Computed net spin moment per atom and mean nearest-neighbour distance for a set of crystals of space group P-6m2

Calculated values (PBEsol, VASP) of the net spin moment per atom and mean nearest-neighbour distance for 10 crystals of space group P-6m2 follow.

| crystal | net moment per atom (μB) | mean nearest-neighbour distance (Å) |
|---|---|---|
| TaVBe2P2 | 0.125 | 2.2288 |
| TiNi6Si3Ge3 | 0.037 | 2.3933 |
| Co3Ni | 1.372 | 2.4339 |
| Fe6Si2GeSn3 | 0.648 | 2.4502 |
| CoPd | 1.028 | 2.5083 |
| Co2Pt2GePb | 0.474 | 2.5225 |
| Mn4HgPb | 0.031 | 2.6345 |
| In2CoCu | 0.207 | 2.6657 |
| CoW6Mo | 0.087 | 2.7052 |
| NaMg14V | 0.204 | 3.0778 |

Here net spin moment per atom and mean nearest-neighbour distance vary without a clear connection. The largest net spin moment per atom in the table belongs to Co3Ni (1.372 μB), the smallest to Mn4HgPb (0.031 μB). Mean net spin moment per atom: 0.634 μB for the 5 crystals that contain cobalt, 0.209 μB for the rest.